Data: mean nearest-neighbour distance, work function and surface energy of 7 films with (010) faces, each value calculated in VASP with PBEsol.

| crystal | crystal structure | film | mean nearest-neighbour distance (Å) | work function (eV) | surface energy (J/m²) |
|---|---|---|---|---|---|
| Mn3AuPd2(010) | Cmmm | 12.0 Å | 2.6772 | 4.43 | 1.748 |
| TiMo(010) | Cmmm | 9.3 Å | 2.6461 | 4.69 | 2.391 |
| Hf2SiSn(010) | P2_1/m | 7.8 Å | 2.6432 | 3.91 | 1.640 |
| HfTi2CN2(010) | Immm | 8.8 Å | 2.0987 | 3.03 | 1.553 |
| ZrTaN2(010) | C2/m | 4.6 Å | 2.0638 | 3.84 | 2.625 |
| LiTaO3(010) | Cmcm | 15.1 Å | 1.8805 | 5.39 | 3.137 |
| BaN2(010) | C2/c | 8.7 Å | 1.6908 | 1.83 | 0.658 |

- The highest surface energy belongs to LiTaO3(010) (3.137 J/m²), the lowest surface energy to BaN2(010) (0.658 J/m²).
- In most cases, a crystal whose surface energy is higher also has a larger work function.
- Compare ZrTaN2(010) with Mn3AuPd2(010): the surface energy is 2.625 J/m² and 1.748 J/m², so ZrTaN2(010) has the higher surface energy. The work function of ZrTaN2(010) (3.84 eV) is nevertheless smaller than that of Mn3AuPd2(010) (4.43 eV).